**Table of surface energy and work function for films with (110) faces**

Each row gives one of 18 films with (110) faces, with the surface energy and work function calculated with PBE in GPAW.

| crystal | crystal structure | film | surface energy (J/m²) | work function (eV) |
|---|---|---|---|---|
| AgSe(110) | zinc blende | 10.5 Å | 0.251 | 5.82 |
| AuPt(110) | P4/mmm | 10.1 Å | 1.315 | 5.55 |
| NiPtRu2(110) | P4mm | 7.6 Å | 2.457 | 5.07 |
| VNiPt(110) | Imm2 | 10.8 Å | 2.028 | 4.98 |
| Ta(110) | bcc | 7.0 Å | 2.377 | 4.76 |
| MnNi(110) | P4/mmm | 12.3 Å | 1.776 | 4.59 |
| MnGa(110) | P4/mmm | 13.4 Å | 1.411 | 4.55 |
| GePb(110) | zinc blende | 11.4 Å | 0.506 | 4.31 |
| Ti2AlGa(110) | Pmmm | 4.6 Å | 1.669 | 4.31 |
| CdAuSb(110) | half-Heusler | 4.7 Å | 0.450 | 4.17 |
| VSiGe(110) | F222 | 4.1 Å | 1.505 | 4.15 |
| MgTiTlAg(110) | F-43m | 12.0 Å | 0.843 | 4.12 |
| LiPd2Sn(110) | Heusler | 4.5 Å | 0.828 | 4.09 |
| ScRu(110) | CsCl type | 9.1 Å | 1.854 | 3.98 |
| MgHg2(110) | I4/mmm | 5.5 Å | 0.293 | 3.98 |
| ZrPtSi(110) | half-Heusler | 6.5 Å | 1.976 | 3.88 |
| TiTaC2(110) | P4/mmm | 11.0 Å | 1.556 | 3.68 |
| ZrN(110) | rock salt | 6.5 Å | 2.645 | 2.99 |

AgSe(110) has the largest work function in the table (5.82 eV). The smallest belongs to ZrN(110) (2.99 eV). The work function and the surface energy vary here without a clear connection. A near match in work function (4.17 eV for CdAuSb(110), 4.15 eV for VSiGe(110)) comes with a clear gap in surface energy (0.450 J/m² against 1.505 J/m²). Crystals that contain platinum, 4 in number, average 4.87 eV in work function. The remaining ones average 4.25 eV.